Below are the density of states near the Fermi level, mean nearest-neighbour distance and work function of 11 films with (11-20) faces. Each value was computed with PBEsol in the unnamed code.

| crystal | crystal structure | film | DOS within 0.2 eV of the Fermi level (states/eV per atom) | mean nearest-neighbour distance (Å) | work function (eV) |
|---|---|---|---|---|---|
| NbWCN(11-20) | P3m1 | 4.4 Å | 0.8 | 2.0695 | 4.189 |
| VSi2(11-20) | P6_222 | 9.8 Å | 0.7 | 2.4539 | 4.365 |
| Ti2CoNi2Si4(11-20) | P3m1 | 7.7 Å | 0.6 | 2.2939 | 4.432 |
| Ta2Nb3VC3(11-20) | – | 9 Å, V at the surface | 0.6 | 2.0903 | 3.563 |
| Ni2AsP(11-20) | P-6m2 | 8.7 Å | 0.6 | 2.2547 | 5.060 |
| TaNb3C4(11-20) | R-3m | 7.9 Å | 0.5 | 2.1396 | 3.931 |
| ZrHfTiN3(11-20) | P3m1 | 6.3 Å | 0.5 | 2.0681 | 3.193 |
| HfTaC2(11-20) | R-3m | 4.8 Å | 0.5 | 2.1744 | 3.888 |
| Lu2Hf3B10(11-20) | – | 8 Å, Lu at the surface | 0.3 | 1.9772 | 3.305 |
| Si9C(11-20) | R3m | 5.5 Å | 0.3 | 2.2071 | 5.007 |
| GaAl3As4(11-20) | P-3m1 | 3.7 Å | 0.3 | 2.5701 | 5.530 |

With some exceptions, the crystals with larger mean nearest-neighbour distances are also those with larger work functions. Compare VSi2(11-20) (mean nearest-neighbour distance 2.4539 Å, work function 4.365 eV) with Ni2AsP(11-20) (mean nearest-neighbour distance 2.2547 Å, work function 5.060 eV). The mean nearest-neighbour distance is larger for VSi2(11-20), but the work function is smaller, contrary to the tendency. The work function ranges from 3.193 eV for ZrHfTiN3(11-20) to 5.530 eV for GaAl3As4(11-20).